## Calculated density of states near the Fermi level and Fermi velocity of crystals that contain aluminium

The data cover 9 crystals that contain aluminium. Their density of states near the Fermi level and Fermi velocity were computed in FLEUR MaX-R8.1 at the WC level. The crystal structures had been relaxed with PBE before these calculations. The mean atomic mass is not a result of the calculations. It follows from the formula.

```
crystal           DOS within 0.2 eV of the Fermi level (states/eV per atom)  mean atomic mass (u)  mean Fermi velocity (×10⁵ m/s)
TiAl (R-3m)                                                           1.127                 37.42                             2.9
TiAl2Ni (I4/mmm)                                                      1.059                 40.13                             2.2
AlRu2W (Heusler)                                                      1.028                103.24                             2.5
Al3Mo (I4/mmm)                                                        0.788                 44.22                             3.0
AlMoN2 (P3m1)                                                         0.764                 37.74                             2.3
AlWMo (Imm2)                                                          0.647                102.26                             4.8
TiTaAl2 (I4/mmm)                                                      0.641                 70.70                             3.8
AlCoCu2 (P2/m)                                                        0.569                 53.25                             3.8
AlNiCu2 (Cmmm)                                                        0.517                 53.19                             4.7
```

In most cases, the crystal with the higher density of states near the Fermi level has the lower Fermi velocity. Some pairs break this pattern. TiAl and AlMoN2 form an exception. The density of states near the Fermi level of TiAl is 1.127 states/eV per atom, against 0.764 states/eV per atom for AlMoN2. The Fermi velocity of TiAl is 2.9 ×10⁵ m/s, which is higher than the 2.3 ×10⁵ m/s of AlMoN2. Among these crystals, the density of states near the Fermi level is highest for TiAl (1.127 states/eV per atom). It is lowest for AlNiCu2 (0.517 states/eV per atom).